This table holds the mean nearest-neighbour distance and density of states near the Fermi level that I calculated for 8 single layers. The calculations were done with rev-vdW-DF2 in VASP.

```
crystal    mean nearest-neighbour distance (Å)  DOS within 0.2 eV of the Fermi level (states/eV per atom)
BaSnTeSe2                               2.9729                                                        1.2
NiSb2Te4                                2.8537                                                        0.7
Si2SnC3                                 1.8368                                                        0.2
VGe2As                                  2.4932                                                        0.4
SrSnTeSe2                               2.9156                                                        1.0
CaSnTeSe2                               2.8419                                                        0.9
In2Te3                                  2.9468                                                        0.5
Ga2GeSe4                                2.5730                                                        0.2
```

As a rule, the density of states near the Fermi level is higher where the mean nearest-neighbour distance is larger, though not in every case. An exception is In2Te3: its mean nearest-neighbour distance (2.9468 Å) is larger than that of CaSnTeSe2 (2.8419 Å), yet its density of states near the Fermi level (0.5 states/eV per atom) is lower than that of CaSnTeSe2 (0.9 states/eV per atom).